For 6 point defects in crystals that contain hafnium I ran HSE06@PBE calculations in GPAW. The table gives the resulting maximum gap near the Fermi level and maximum atomic spin moment. I relaxed all crystal structures with PBE before these calculations.

| crystal | crystal structure | defect | max. gap near the Fermi level (eV) | max. spin moment of an atom (μB) |
|---|---|---|---|---|
| HfO2 | P2_1/c | 12.5% Nb | 3.599 | 0.7 |
| HfSn3O8 | P2/m | 12.5% N | 2.154 | 0.3 |
| Hf3Ge3N8 | R3 | C-doped, cell of 28 atoms | 2.104 | 0.3 |
| HfGeO4 | Cmmm | 6.25% N | 2.207 | 0.3 |
| ZrHfO4 | C2/m | 25% Sb | 3.076 | 0.2 |
| Zr3Hf3N4O6 | Cm | C-doped, cell of 32 atoms | 2.500 | 0.2 |

HfO2 with 12.5% Nb has the largest maximum gap near the Fermi level in the table, 3.599 eV. C-doped Hf3Ge3N8 has the smallest, 2.104 eV. There is no obvious link between the maximum atomic spin moment and the maximum gap near the Fermi level in these data.